### Crystals of three elements: longitudinal speed of sound, mean nearest-neighbour distance, shear modulus and Poisson's ratio

We calculated the longitudinal speed of sound, mean nearest-neighbour distance, shear modulus and Poisson's ratio of 6 crystals of three elements with r2SCAN, using VASP 6.6.1. The results are summarized in the table.

```json
[
  {"crystal": "HgCdSe2", "structure": "P4/mmm", "longitudinal speed of sound (km/s)": 3.496, "mean nearest-neighbour distance (Å)": 2.86, "shear modulus (GPa)": 25.12, "Poisson's ratio": 0.337},
  {"crystal": "ThNCl", "structure": "P4/nmm", "longitudinal speed of sound (km/s)": 4.330, "mean nearest-neighbour distance (Å)": 2.63, "shear modulus (GPa)": 44.74, "Poisson's ratio": 0.287},
  {"crystal": "CdCo2Si", "structure": "P4/mmm", "longitudinal speed of sound (km/s)": 5.835, "mean nearest-neighbour distance (Å)": 2.43, "shear modulus (GPa)": 89.30, "Poisson's ratio": 0.282},
  {"crystal": "Ba3PbO", "structure": "Pm-3m", "longitudinal speed of sound (km/s)": 3.431, "mean nearest-neighbour distance (Å)": 2.99, "shear modulus (GPa)": 27.13, "Poisson's ratio": 0.218},
  {"crystal": "NbSiBi", "structure": "P4/nmm", "longitudinal speed of sound (km/s)": 4.992, "mean nearest-neighbour distance (Å)": 2.74, "shear modulus (GPa)": 85.07, "Poisson's ratio": 0.212},
  {"crystal": "Sc3InB", "structure": "Pm-3m", "longitudinal speed of sound (km/s)": 6.231, "mean nearest-neighbour distance (Å)": 2.54, "shear modulus (GPa)": 60.28, "Poisson's ratio": 0.207}
]
```

In most cases, a crystal whose longitudinal speed of sound is higher has a smaller mean nearest-neighbour distance. For NbSiBi and ThNCl, the relation is reversed. The longitudinal speed of sound of NbSiBi is higher (4.992 km/s against 4.330 km/s), but its mean nearest-neighbour distance is larger (2.74 Å against 2.63 Å). At 2.99 Å, the mean nearest-neighbour distance of Ba3PbO is the largest in the set. At the other end is CdCo2Si, with 2.43 Å.